# Calculated band gaps for crystals of three elements

For 10 crystals of three elements, the band gaps given here come from RPBE calculations run in ABINIT 10.8.3. The geometries were relaxed with PBEsol prior to these calculations. The formula alone fixes the mean atomic mass, so this column is not a computed result.

```
crystal           band gap (eV)  mean atomic mass (u)
Ba4Te3Se (Pm-3m)            1.6                126.39
Sr4Te3Se (Pm-3m)            1.8                101.53
GaInAs2 (P-4m2)             0.0                 83.60
Ca4Te3Se (Pm-3m)            1.6                 77.76
ZrHf3O8 (P-4m2)             4.5                 62.89
TaNbO4 (I4_1md)             0.0                 56.31
Ti3WSi4 (Pmmm)              0.0                 54.97
Ca3SbN (Pm-3m)              0.4                 51.20
GaInO3 (R3c)                1.9                 46.51
TiGe3O8 (C2/m)              1.8                 32.81
```

In Ca4Te3Se 1.6 eV, Sr4Te3Se 1.8 eV, Ba4Te3Se 1.6 eV, one element moves down its group, and the band gap rises at some steps and falls at others. No clear link between band gap and mean atomic mass appears among these crystals.

Calculations with RPBE usually underestimate band gaps compared with measurement.